### A table of crystals that contain sulfur with their Debye temperature and longitudinal speed of sound

The table below listed the Debye temperature and longitudinal speed of sound of 16 crystals that contain sulfur, all calculated with SevenNet-l3i5 in SevenNet 0.13.0.

```
crystal	elastic Debye temperature (K)	longitudinal speed of sound (km/s)
Ge2SeS (R-3m)	301	4.430
Co2NiSn2S2 (C2/m)	269	4.104
Y4As2S3 (P-6m2)	263	4.808
Zn5Cd3S8 (P3m1)	262	4.569
Cd3SnS4 (Cmmm)	239	4.143
NaMn2InS4 (I-42m)	218	4.412
FeCu3S4 (P-43m)	209	3.471
In2Ag2S3O (Pm)	208	3.209
CsLuSeS (P2_1/m)	208	3.419
NbCu3Se3S (R3m)	207	3.370
CdS (wurtzite)	205	4.002
Al3Ga5Te2Se2S4 (P1)	202	3.442
BaS2 (C2/c)	194	3.420
CdCS3 (R-3c)	188	4.091
InTlSeS (R3m)	180	3.125
Zn2Pb2Se3S (Pm)	161	3.079
```

- The Debye temperature was highest for Ge2SeS and lowest for Zn2Pb2Se3S, with values of 301 K and 161 K.
- On the whole, the Debye temperature was higher where the longitudinal speed of sound was higher.
- One exception was CdCS3. Its longitudinal speed of sound of 4.091 km/s was higher than the 3.209 km/s of In2Ag2S3O, but its Debye temperature of 188 K was lower than the 208 K of In2Ag2S3O.